### Band gaps of crystals of space group P6_3mc

Listed here are 8 crystals of space group P6_3mc together with their band gaps. The calculations used HSE03 as implemented in VASP. The crystal structures were relaxed beforehand with PBEsol. The mean atomic mass follows directly from each formula and is not a result of the calculations.

\begin{tabular}{lrr}
\hline
crystal & mean atomic mass (u) & band gap (eV) \\
\hline
BeAgSb & 79.55 & 0.0 \\
BeAuSb & 109.25 & 0.0 \\
Ga2InAs3 & 79.84 & 0.5 \\
LiBeSb & 45.90 & 1.2 \\
Ga2InN3 & 49.38 & 1.5 \\
SnC & 65.36 & 1.6 \\
ZnS & 48.72 & 3.3 \\
TiSnO4 & 38.43 & 5.4 \\
\hline
\end{tabular}

Split by whether they contain beryllium, the crystals differ in mean band gap: 0.4 eV for those 3, 2.5 eV for the others. On the whole, band gap runs against mean atomic mass: where the mean atomic mass is higher, the band gap tends to be smaller. SnC and LiBeSb go against this: SnC has the higher mean atomic mass of the two (65.36 u against 45.90 u), yet its band gap is larger, 1.6 eV against 1.2 eV.